### Calculated band gap and ionisation energy for films that contain oxygen

The 8 films that contain oxygen in this table are compared by band gap and ionisation energy. The calculations used LDA and were run in GPAW. The structures were not relaxed with the method used here but were obtained earlier with PBEsol.

| crystal | crystal structure | film | band gap (eV) | ionisation energy (eV) |
|---|---|---|---|---|
| SnO2(110) | rutile | 13.5 Å | 0.66 | 7.718 |
| GeO2(001) | rutile | 7.2 Å | 0.52 | 7.304 |
| CaMgO4(001) | P2_1/c | 10.3 Å | 3.04 | 4.892 |
| AgBiTeO(100) | P4/nmm | 8.1 Å | 0.24 | 4.275 |
| Li2NbBiO6(11-20) | R-3 | 5.2 Å | 1.10 | 6.985 |
| MgO(11-20) | wurtzite | 9.9 Å | 3.12 | 6.016 |
| TaAgO3(11-20) | R-3c | 8.2 Å | 1.63 | 6.167 |
| MgBeO2(11-20) | P3m1 | 7.5 Å | 3.39 | 5.640 |

MgBeO2(11-20) has the largest band gap in the table (3.39 eV). The smallest band gap is found for AgBiTeO(100) (0.24 eV). In this set of crystals, ionisation energy and band gap appear to be unrelated. Of the crystals in the table, 3 contain magnesium. Their mean band gap is 3.18 eV, against 0.83 eV for the remaining crystals.